## Computed minimum optical phonon frequency and longitudinal speed of sound across crystals that contain silicon

What follows is a table of minimum optical phonon frequency and longitudinal speed of sound for 10 crystals that contain silicon, computed with PET-OMAD-S in UPET.

```
crystal               min. optical phonon at Γ (cm⁻¹)  longitudinal speed of sound (km/s)
Si3Ge4Sn2C (Imm2)                                  27                                4.81
HfSi2Ge3 (Cm)                                      37                                4.10
Sr2Si (Pnma)                                       65                                4.04
SiGe9 (Cm)                                         70                                4.90
LuPd2Si2 (I4/mmm)                                  93                                4.59
TiPtSi2 (Pmn2_1)                                   99                                5.24
HfPdWSi (Pmmm)                                    102                                4.78
TaW2Si3 (Cm)                                      125                                5.59
ZrMoSi (Pnma)                                     134                                6.57
Pd2Si (antifluorite)                              196                                4.98
```

- For Si3Ge4Sn2C the minimum optical phonon frequency is 27 cm⁻¹, the lowest in the set, whereas Pd2Si reaches 196 cm⁻¹, the highest.
- Crystals with a higher minimum optical phonon frequency mostly have a higher longitudinal speed of sound as well, though not in every case.
- Compare Sr2Si with Si3Ge4Sn2C: Sr2Si has the higher minimum optical phonon frequency, 65 cm⁻¹ against 27 cm⁻¹, while its longitudinal speed of sound of 4.04 km/s is lower than the 4.81 km/s of Si3Ge4Sn2C.
- One more exception concerns HfPdWSi and SiGe9. The minimum optical phonon frequency is 102 cm⁻¹ for HfPdWSi and 70 cm⁻¹ for SiGe9, so the minimum optical phonon frequency of HfPdWSi is higher. Even so, HfPdWSi ends up with a longitudinal speed of sound of 4.78 km/s, which is lower than the 4.90 km/s of SiGe9.
- Mean minimum optical phonon frequency: 45 cm⁻¹ for the 3 crystals that contain germanium, 116 cm⁻¹ for all the others.